The table below covers 8 point defects in crystals that contain gallium. Its columns give the maximum shift of a host atom, outward shift of the neighbours and defect formation energy. None of these values was measured. They come from MACE-MPA-0 calculations in MACE.

```
crystal     crystal structure                                                defect  max. shift of a host atom (Å)  mean outward shift of neighbours (Å)  defect formation energy (eV)
Al2GaAsP2                P3m1                          Ga vacancy, cell of 23 atoms                           0.32                                -0.264                           2.9
Al3GaP4                 P-43m                          Al vacancy, cell of 31 atoms                           0.13                                -0.125                           3.3
CaGa4O7                  C2/c             O vacancy (site 3 of 4), cell of 23 atoms                           0.31                                -0.217                           4.5
Al2GaInO6                  Cm     Ga-on-Al antisite (4-fold site), cell of 30 atoms                           0.09                                 0.068                           2.7
Al3GaAsP3                Pmm2                          Ga vacancy, cell of 31 atoms                           0.15                                -0.130                           3.4
Ga2Cu                  P4/mmm                          Ga vacancy, cell of 23 atoms                           0.18                                -0.073                           0.6
Al2GaSbP2                P3m1                          Ga vacancy, cell of 23 atoms                           0.11                                -0.038                           2.9
Al2Ga2Sb3P              P-4m2  Sb vacancy (next to 2 Al and 2 Ga), cell of 31 atoms                           0.67                                -0.568                           2.7
```

In most cases a larger maximum shift of a host atom goes with a smaller outward shift of the neighbours. The tendency does not always hold. For the Ga vacancy in Ga2Cu the maximum shift of a host atom is 0.18 Å, for the Al vacancy in Al3GaP4 it is 0.13 Å. The outward shift of the neighbours of the Ga vacancy in Ga2Cu is -0.073 Å, which is larger than the -0.125 Å of the Al vacancy in Al3GaP4. The Sb vacancy in Al2Ga2Sb3P has the largest maximum shift of a host atom in the table, at 0.67 Å. The Ga-on-Al antisite in Al2GaInO6 has the smallest maximum shift of a host atom, at 0.09 Å.

The defects are neutral. Their energies are for atoms exchanged with the pure elements.